Gathered in the table are 16 crystals that contain silicon, together with their Debye temperature, maximum zone-centre phonon frequency without LO shift and Poisson's ratio as calculated with MACE using MACE-MPA-0+D3(BJ).

```
crystal	structure	elastic Debye temperature (K)	max. phonon at Γ, no LO shift (cm⁻¹)	Poisson's ratio
SnSiO4	P2_1	346.9	1041.1	0.14
SiGe5N8	R-3m	812.2	836.3	0.19
Sr2SiO4	I4/mmm	585.0	603.5	0.24
Si3SnO8	Immm	875.8	932.5	0.25
SnSiO4	C2	274.3	1111.2	0.26
Mg4TiSiO8	F-43m	791.1	804.6	0.26
La2ZnSiO6	P4/mmm	545.2	866.1	0.28
Zr3Si3N8	R3	561.6	722.8	0.29
ScTaSi2O8	I-4m2	650.0	1016.4	0.30
La2Si2O7	P2_1/m	412.6	999.6	0.31
LuInSi2O7	C2	493.6	1090.1	0.31
Hf5SiN8	R-3m	432.9	746.2	0.32
In2SiGeO7	Cm	447.3	1023.8	0.32
SiGe3Sn2N8	C2	510.1	792.4	0.32
YNbSi2O8	I-4m2	623.8	1013.9	0.32
CuSiAsS	R3m	337.7	468.4	0.33
```

CuSiAsS has the lowest maximum zone-centre phonon frequency without LO shift in the table, 468.4 cm⁻¹, whereas that of SnSiO4 (C2), 1111.2 cm⁻¹, is the highest. No consistent connection between the Debye temperature and the maximum zone-centre phonon frequency without LO shift emerges from these data. Those 11 crystals in the table that contain oxygen show a mean maximum zone-centre phonon frequency without LO shift of 954.8 cm⁻¹, the rest one of 713.2 cm⁻¹.